Using SevenNet 0.13.0 with SevenNet-0, the volume per atom, transverse speed of sound and elastic constant C33 were calculated for 10 crystals of three elements. The table below shows what came out.

| crystal | structure | volume per atom (Å³) | transverse speed of sound (km/s) | C33 (GPa) |
|---|---|---|---|---|
| NaAuHg | P-6m2 | 23.20 | 1.083 | 19.76 |
| Mg6ZnSn | P4/mmm | 21.62 | 1.589 | 54.19 |
| In7Ni4Sb | R3m | 20.03 | 1.574 | 100.25 |
| SnSiO4 | I-4 | 19.01 | 2.237 | 39.55 |
| GaSbO4 | P3_121 | 16.14 | 1.732 | 67.07 |
| W3MoO12 | P4/mmm | 14.38 | 4.304 | 570.63 |
| Zn4CdO5 | I-4m2 | 13.25 | 2.324 | 141.31 |
| GeSn2N4 | R3m | 12.61 | 3.296 | 297.48 |
| MgMn2F6 | P-3m1 | 11.46 | 2.302 | 116.93 |
| TiNbN2 | P-6m2 | 10.49 | 4.605 | 693.48 |

The volume per atom spans a range from 10.49 Å³ for TiNbN2 up to 23.20 Å³ for NaAuHg. These are the smallest and largest values in the table. In this table, a higher transverse speed of sound mostly comes with a smaller volume per atom. We should read this as a tendency, since not every pair of crystals follows it. We can see an exception when we compare W3MoO12 with MgMn2F6. W3MoO12 has the higher transverse speed of sound (4.304 km/s against 2.302 km/s), and yet its volume per atom of 14.38 Å³ is larger than the 11.46 Å³ of MgMn2F6.